The table lists 11 crystals of space group P4/mmm with their density and minimum direct gap. Every value comes from my r2SCAN calculations in the unnamed plane-wave code.

\begin{tabular}{lrr}
\hline
crystal & density (g/cm³) & minimum direct gap (eV) \\
\hline
Y2Sc5AlN8 & 4.706 & 0.52 \\
NaCa2Sb3O10 & 4.721 & 0.81 \\
Rb2TaNbO6 & 6.827 & 2.30 \\
Ti3GeO8 & 5.218 & 0.73 \\
KLaHf2S6 & 4.992 & 1.24 \\
Zr3HfO8 & 7.342 & 3.92 \\
LiHf2BiO6 & 8.201 & 2.99 \\
SrCdO2 & 6.394 & 0.91 \\
LaLuAl2O6 & 7.469 & 3.98 \\
BaSn2PbO6 & 8.146 & 2.64 \\
LiTi2BiO6 & 5.893 & 2.80 \\
\hline
\end{tabular}

Of all the crystals here, LiHf2BiO6 has the highest density, 8.201 g/cm³, and Y2Sc5AlN8 the lowest density, 4.706 g/cm³. Where the minimum direct gap is larger, the density is mostly higher as well. Zr3HfO8 and BaSn2PbO6 don't fit the trend. Although Zr3HfO8 has the larger minimum direct gap (3.92 eV versus 2.64 eV), its density is lower: 7.342 g/cm³ against 8.146 g/cm³.

Calculations of this kind do not tell us whether all of these crystals can actually be made, and some of them exist only on paper.